Here are 16 crystals that contain bromine with their band gaps. The values come from HSE06@PBE calculations run in GPAW 26.7.0. Before these calculations, the structures had been relaxed with PBEsol. The mean atomic mass is simply taken from each formula and isn't part of the calculated results.

| crystal | structure | mean atomic mass (u) | band gap (eV) |
|---|---|---|---|
| Na4Br3F | Pm-3m | 43.8 | 5.89 |
| TlPbBrCl2 | Pmma | 112.5 | 2.68 |
| Cs2BrF | P4/mmm | 91.2 | 5.78 |
| CaH12Br2O6 | P321 | 14.7 | 5.48 |
| CaBrCl | P-42_1m | 51.8 | 6.28 |
| KPbBr3 | Amm2 | 97.2 | 2.70 |
| Cs2SeBr6 | Fm-3m | 91.6 | 2.54 |
| NaMgHBr2 | P2/m | 41.6 | 4.75 |
| PbBrF | P4/nmm | 102.0 | 3.43 |
| Na4BrF3 | Pm-3m | 28.6 | 6.88 |
| Li6MgBr8 | Fm-3m | 47.0 | 5.98 |
| SrBrF | P4/nmm | 62.2 | 6.41 |
| CsKIBr | P4mm | 94.7 | 4.95 |
| RbAlBr4 | P2_1/c | 72.0 | 3.85 |
| TlPbBr3 | cubic perovskite | 130.3 | 1.85 |
| Na3AgBr4 | Pm-3m | 62.1 | 2.61 |

Na4BrF3 has the largest band gap in the table at 6.88 eV, and TlPbBr3 the smallest at 1.85 eV. On the whole, mean atomic mass goes down as band gap goes up: where the band gap is larger, the mean atomic mass tends to be lower. Compare SrBrF and CaH12Br2O6: SrBrF has a band gap of 6.41 eV and CaH12Br2O6 one of 5.48 eV, so SrBrF has the larger band gap. Its mean atomic mass is higher, though: 62.2 u for SrBrF, 14.7 u for CaH12Br2O6.

Not all of these crystals are necessarily makeable, and these calculations can't settle that. Some exist only on paper.